# Formation energy, volume per atom and density of states near the Fermi level of crystals of three elements

Calculated values of the formation energy, volume per atom and density of states near the Fermi level for 7 crystals of three elements are collected in the table. The calculations used PBE in SIESTA.

```
crystal	structure	formation energy (eV/atom)	volume per atom (Å³)	DOS within 0.2 eV of the Fermi level (states/eV per atom)
Ti4MoN5	R-3m	-1.6278	9.76	0.4
HfCo2Si2	I4/mmm	-0.7361	13.43	0.5
TaMo3N4	P-3m1	-0.7354	10.34	0.4
SrNi2Ge2	I4/mmm	-0.5099	18.22	0.7
SrFe2As2	I4/mmm	-0.4661	18.46	0.7
CuAu3Sn4	P2/m	-0.0561	23.02	0.4
AlBSb2	R3m	0.2826	24.57	0.0
```

AlBSb2 has the largest volume per atom in the table, 24.57 Å³, and Ti4MoN5 the smallest, 9.76 Å³. On the whole, the volume per atom is larger where the formation energy is higher. The tendency does not hold for TaMo3N4 and HfCo2Si2: TaMo3N4 has the higher formation energy, -0.7354 eV/atom against -0.7361 eV/atom, but a smaller volume per atom, 10.34 Å³ against 13.43 Å³.